**Volume per atom and density of states near the Fermi level of crystals of three elements**

Here we consider 14 crystals of three elements and report their volume per atom and density of states near the Fermi level, which were calculated at the BLYP level with SIESTA 5.4.2. The mean atomic mass listed in the table follows from the formula alone and was not computed.

```
crystal,structure,volume per atom (Å³),mean atomic mass (u),DOS within 0.2 eV of the Fermi level (states/eV per atom)
ScReC2,P6_3/mmc,11.226,63.8,0.059
Lu3InC,Pm-3m,22.546,130.3,0.144
Nb4AsP3,C2,17.361,67.4,0.191
CaZrSb2,R-3m,29.968,93.7,0.235
Ta6CN2,P-31m,14.073,125.1,0.342
Sc2PBr3,P4/mmm,26.728,60.1,0.428
HfVO4,Cmmm,11.752,48.9,0.445
Mn3CrO6,R3,10.303,31.3,0.480
ZrRuC,P-62m,13.382,68.1,0.511
Y2ZnPt,P4/mmm,22.659,109.6,0.617
VRuO4,Cmmm,10.642,36.0,0.713
TiAl2Ag,R3m,17.772,52.4,0.759
La2ZnAu,P4/mmm,28.044,135.0,0.966
CoAgO2,P4/mmm,11.948,49.7,1.232
```

Knowing the density of states near the Fermi level of a crystal in this set says little about its mean atomic mass. The density of states near the Fermi level ranges from 0.059 states/eV per atom for ScReC2 to 1.232 states/eV per atom for CoAgO2. Averaged over the 4 crystals that contain carbon, the density of states near the Fermi level is 0.264 states/eV per atom, while the remaining crystals average 0.607 states/eV per atom.